### Calculated onset of strong absorption and mean nearest-neighbour distance for crystals that contain oxygen

For each of 13 crystals that contain oxygen, the onset of strong absorption and mean nearest-neighbour distance were calculated with PBEsol in GPAW and entered in the table below.

```
crystal           structure  onset of absorption above 10 per μm (eV)  mean nearest-neighbour distance (Å)
LaYO3      cubic perovskite                                      2.88                               2.3076
ZrSnPb2O6            P4/mmm                                      3.43                               2.2065
HfSnPb2O6            P4/mmm                                      3.41                               2.2054
SrSnO3                 Imma                                      3.22                               2.1426
ZrTiPb2O6            P4/mmm                                      2.99                               2.1399
K2TaNbO6                R3m                                      3.03                               2.0946
BaTiO3                 P4mm                                      2.89                               2.0915
KNbO3                   R3m                                      3.34                               2.0547
Mn3WO6                  R-3                                      0.94                               1.9677
ZnGeO3                  R3c                                      3.53                               1.9048
AlCuO2             P6_3/mmc                                      2.59                               1.8779
TiGeO4                  I-4                                      4.54                               1.7674
V2MoO8                 Cmm2                                      2.38                               1.7243
```

Ordering the crystals by onset of strong absorption does not bring the mean nearest-neighbour distance into any recognisable order. Of the crystals in the table, TiGeO4 has the highest onset of strong absorption, at 4.54 eV, and Mn3WO6 the lowest, at 0.94 eV.